### Films that contain oxygen: calculated electron affinity and minimum direct gap

The electron affinity and minimum direct gap of 13 films that contain oxygen were calculated with AM05 in SIESTA, and the results are collected in the following table.

| crystal | crystal structure | film | electron affinity (eV) | minimum direct gap (eV) |
|---|---|---|---|---|
| LaLuO3(11-20) | P3m1 | 3.7 Å | 0.90 | 3.47 |
| CsClO3(11-20) | R3m | 6.3 Å | 0.94 | 5.23 |
| RbReO4(001) | I4_1/a | 13.0 Å | 3.11 | 4.20 |
| ZrHfO4(100) | P2_1 | 10.1 Å | 3.49 | 3.42 |
| YNbO4(001) | P2/c | 10.5 Å | 3.55 | 3.46 |
| NbCuO3(100) | C2/m | 10.2 Å | 4.16 | 1.50 |
| AlGa3O6(100) | – | 12 Å, Al at the surface | 4.43 | 2.36 |
| Cu2O(111) | Pn-3m | 4.9 Å | 4.46 | 0.88 |
| Ta2O5(010) | Cmmm | 19.7 Å | 4.50 | 1.89 |
| Ta2ZnO6(001) | P4_2/mnm | 13.7 Å | 4.58 | 2.44 |
| Ga3InO6(100) | – | 12 Å, In at the surface | 4.80 | 2.06 |
| In2O3(0001) | P3_121 | 4.9 Å | 5.46 | 1.05 |
| GeO2(0001) | P3_221 | 5.7 Å | 6.18 | 1.93 |

Broadly speaking, the crystals with a larger electron affinity are those with a smaller minimum direct gap, though the link is a tendency rather than a rule. A case that runs against it is Ta2ZnO6(001), whose electron affinity of 4.58 eV exceeds the 4.16 eV of NbCuO3(100), while its minimum direct gap of 2.44 eV is larger than the value for NbCuO3(100), 1.50 eV. The minimum direct gap is largest for CsClO3(11-20), at 5.23 eV, and smallest for Cu2O(111), at 0.88 eV.